# Maximum gap near the Fermi level and maximum atomic spin moment of point defects in crystals that contain aluminium

For 15 point defects in crystals that contain aluminium, the maximum gap near the Fermi level and maximum atomic spin moment are given in the following table. The values were obtained from calculations with HSE03 in VASP. A different method, PBEsol, had been used to relax the crystal structures before these calculations were made.

| crystal | crystal structure | defect | max. gap near the Fermi level (eV) | max. spin moment of an atom (μB) |
|---|---|---|---|---|
| GaAl3N4 | P3m1 | Fe-doped, cell of 32 atoms | 2.851 | 4.00 |
| AlGaO3 | R32 | 25% Ge | 3.287 | 0.36 |
| AlGaIn2O6 | P-6m2 | In vacancy, cell of 29 atoms | 2.520 | 0.35 |
| Al5GaN6 | P3m1 | C-doped, cell of 48 atoms | 3.581 | 0.35 |
| Al3AsP2 | P3m1 | P interstitial, −1.2% biaxial strain in the (0001) plane, cell of 25 atoms | 0.492 | 0.28 |
| Al2TeSe | – | 16.7% As, sheet | 1.253 | 0.28 |
| AlGaCu2O4 | P-3m1 | Al vacancy, cell of 31 atoms | 1.226 | 0.26 |
| Al2GaN3 | P3m1 | Hg-doped, cell of 24 atoms | 1.975 | 0.24 |
| ScAl3N4 | P3m1 | Cd-doped, cell of 32 atoms | 2.721 | 0.23 |
| AlP | zinc blende | Al-on-P antisite, cell of 32 atoms | 0.435 | 0.19 |
| Al2In3P5 | Imm2 | P vacancy (site 1 of 3), cell of 29 atoms | 0.999 | 0.19 |
| Y2AlN3 | R3 | N vacancy (next to 1 Al and 3 Y), cell of 23 atoms | 0.961 | 0.18 |
| AlAs | wurtzite | As interstitial, cell of 37 atoms | 0.716 | 0.13 |
| Al2SeS | – | Al-on-Se antisite, sheet, cell of 36 atoms | 0.926 | 0.06 |
| InAlSb2 | P3m1 | In interstitial, cell of 37 atoms | 0.885 | 0.04 |

- Of all crystals in the table, Fe-doped GaAl3N4 has the largest maximum atomic spin moment, 4.00 μB, while the In interstitial in InAlSb2 has the smallest maximum atomic spin moment, 0.04 μB.
- In general, the maximum atomic spin moment tends to be larger where the maximum gap near the Fermi level is larger. This is a tendency, not a strict rule.
- An exception to this tendency is formed by the P vacancy in Al2In3P5 and the P interstitial in Al3AsP2. The maximum gap near the Fermi level of the P vacancy in Al2In3P5 is larger (0.999 eV against 0.492 eV), yet its maximum atomic spin moment (0.19 μB) is smaller than that of the P interstitial in Al3AsP2 (0.28 μB).